I've put the maximum atomic spin moment, gap between filled and empty levels and change in volume per atom of 11 antimony-doped crystals that contain oxygen into the table below. The figures come from r2SCAN calculations run in the unnamed plane-wave code.

```
crystal,crystal structure,defect,max. spin moment of an atom (μB),gap between filled and empty levels (eV),change in volume (%)
MgTiO3,R-3,"Sb-doped, cell of 40 atoms",0.12,0.0,2.9
NaTi2BiO6,R3,"Sb-doped, cell of 40 atoms",0.17,0.0,1.0
ZrSiO4,I4_1/a,"Sb-doped, cell of 48 atoms",0.18,0.5,2.9
ZrO2,P2_1/c,"Sb-doped, cell of 48 atoms",0.19,0.5,0.6
SiO2,C2,"Sb-doped, cell of 24 atoms",0.20,1.2,-0.1
SnSiO4,C222_1,"Sb-doped, cell of 24 atoms",0.20,1.0,1.7
MgSiO3,C2/c,"Sb-doped, cell of 60 atoms",0.22,1.1,2.8
LuScSi2O7,C2,"Sb-doped, cell of 44 atoms",0.23,0.9,2.5
Mg2SiO4,P-3m1,"Sb-doped, cell of 42 atoms",0.25,0.7,3.1
ZrTiPb2O6,P4mm,"Sb-doped, cell of 40 atoms",0.26,0.0,0.3
GeNi2O4,spinel,"Sb-doped, cell of 28 atoms",1.65,0.0,5.9
```

The maximum atomic spin moment does not follow the change in volume per atom in any clear way in this set. Of all the crystals here, Sb-doped GeNi2O4 has the largest maximum atomic spin moment (1.65 μB) and Sb-doped MgTiO3 the smallest (0.12 μB).